Using SevenNet and SevenNet-l3i5, the elastic constant C13 and Debye temperature were calculated for 10 crystals that contain cadmium, as listed in the table below.

```
crystal,C13 (GPa),elastic Debye temperature (K)
Cd4TeSeS2 (P3m1),32.6,176.56
Cd3BN3 (P4/mmm),61.1,268.86
CaCdGeP2 (P6_3mc),26.3,216.57
In2CdGeO6 (P-6m2),71.4,311.29
CdSnSeS (R3m),39.1,204.49
Al2CdGeO6 (R3),96.3,613.30
MnCdTe2 (R3m),27.9,152.41
CdNi2Si (P6_3/mmc),84.4,350.06
Be2Cd3Te5 (R3m),24.8,175.49
AlCdBiTe (R3m),25.4,141.17
```

Al2CdGeO6 has the highest elastic constant C13 in the table, at 96.3 GPa, and Be2Cd3Te5 the lowest, at 24.8 GPa. The elastic constant C13 mostly rises along with the Debye temperature. It does not hold for CaCdGeP2 and Cd4TeSeS2. Here the crystal with the higher Debye temperature, CaCdGeP2 (216.57 K against 176.56 K), is also the one whose elastic constant C13 is lower (26.3 GPa against 32.6 GPa). On average, the elastic constant C13 comes to 27.7 GPa for the 4 crystals that contain tellurium and to 63.1 GPa for the remaining ones.